**Formation energy and band gap on the k-point mesh in crystals of space group P-3m1 that contain oxygen from calculations**

This table lists the formation energy and band gap on the k-point mesh of 9 crystals of space group P-3m1 that contain oxygen. The values were calculated with PBE+U in VASP. A gap below 0.1 eV counts as zero.

| crystal | formation energy (eV/atom) | gap on the k-point mesh (eV) |
|---|---|---|
| K3DyV2O8 | -2.74 | 3.4 |
| Cs2Fe2Bi2O7 | -1.72 | 3.1 |
| K3V2CrO8 | -2.39 | 2.9 |
| RbK2V3O8 | -2.44 | 2.0 |
| Cs3VMn2O8 | -1.83 | 0.8 |
| Sr3Nb2VO9 | -3.17 | 0.2 |
| Ba5V3Mn2O15 | -2.71 | 0.0 |
| Ba2FeIrO6 | -2.22 | 0.0 |
| Ca5Cr5O14 | -2.61 | 0.0 |

The formation energy ranges from -3.17 eV/atom for Sr3Nb2VO9 to -1.72 eV/atom for Cs2Fe2Bi2O7. Knowing the band gap on the k-point mesh of a crystal in this table does not help much to guess its formation energy.

These results do not prove that the crystals can be made. Some of the crystals exist only on paper.